**Defect formation energy, gap between filled and empty levels and maximum shift of a host atom for a set of tellurium vacancies**

Below are defect formation energy, gap between filled and empty levels and maximum shift of a host atom for 6 tellurium vacancies. These are calculated values, obtained with PBE+D3(BJ) in the unnamed code.

```
crystal     crystal structure                                      defect  defect formation energy (eV)  gap between filled and empty levels (eV)  max. shift of a host atom (Å)
Ga4TeSe3                 P3m1                Te vacancy, cell of 31 atoms                         1.925                                     0.147                            0.3
BiSb3Te5Se                R3m  Te vacancy (site 4 of 5), cell of 29 atoms                         1.841                                     0.153                            0.7
As2Te3                   C2/m  Te vacancy (site 1 of 3), cell of 29 atoms                         1.678                                     0.032                            0.1
In2TeSe                    Cm  Te vacancy (site 1 of 4), cell of 31 atoms                         1.517                                     0.622                            0.9
InBi4SbTe9                 P1  Te vacancy (site 4 of 9), cell of 29 atoms                         1.476                                     0.000                            0.2
In4TeSeS2                P3m1                Te vacancy, cell of 31 atoms                         1.296                                     0.460                            0.4
```

For the Te vacancy in Ga4TeSe3 the defect formation energy is 1.925 eV, the highest value here. For the Te vacancy in In4TeSeS2 it is 1.296 eV, the lowest value. Knowing the defect formation energy of a crystal here says little about its gap between filled and empty levels. The 3 crystals that contain indium have a mean defect formation energy of 1.430 eV. The others have a mean of 1.815 eV. Each defect is neutral. Its energy assumes that atoms are exchanged with the pure elements.